Crystals that contain phosphorus: computed estimated Vickers hardness, elastic constant C11 and minimum optical phonon frequency

Listed here are the estimated Vickers hardness, elastic constant C11 and minimum optical phonon frequency of 10 crystals that contain phosphorus. All values were obtained from PBEsol calculations run in the unnamed code.

| crystal | structure | estimated Vickers hardness (GPa) | C11 (GPa) | min. optical phonon at Γ (cm⁻¹) |
|---|---|---|---|---|
| Ga2In3As3P2 | R3m | 5.0 | 111 | 34.3 |
| GaIn2As2P | I-4m2 | 4.9 | 112 | 56.7 |
| Al4PN3 | P-43m | 12.4 | 224 | 236.6 |
| Al3In2AsP4 | R3m | 5.7 | 133 | 42.5 |
| In5SbAsP3 | R3m | 4.0 | 97 | 28.0 |
| Al2In4As5P | P3m1 | 4.6 | 106 | 29.5 |
| In6SbAs4P | P3m1 | 3.7 | 88 | 24.8 |
| AlGaIn4P6 | P3m1 | 5.3 | 121 | 36.1 |
| AlGa3PN3 | P3m1 | 12.0 | 258 | 69.2 |
| Al2Ga4P3N3 | P3m1 | 9.4 | 198 | 53.6 |

The highest minimum optical phonon frequency in the table is found for Al4PN3 (236.6 cm⁻¹), and the lowest minimum optical phonon frequency for In6SbAs4P (24.8 cm⁻¹). Elastic constant C11 and minimum optical phonon frequency follow each other loosely: the crystals with a higher elastic constant C11 are mostly those with a higher minimum optical phonon frequency. Exceptions exist, such as Al3In2AsP4 compared with GaIn2As2P. The elastic constant C11 of Al3In2AsP4 (133 GPa) is higher than that of GaIn2As2P (112 GPa), but its minimum optical phonon frequency (42.5 cm⁻¹) is lower than 56.7 cm⁻¹. The mean minimum optical phonon frequency is 36.0 cm⁻¹ for the 7 crystals that contain indium and 119.8 cm⁻¹ for all others in the table. Not all of these crystals are necessarily accessible in practice. Such calculations cannot show this, and some of the structures are hypothetical.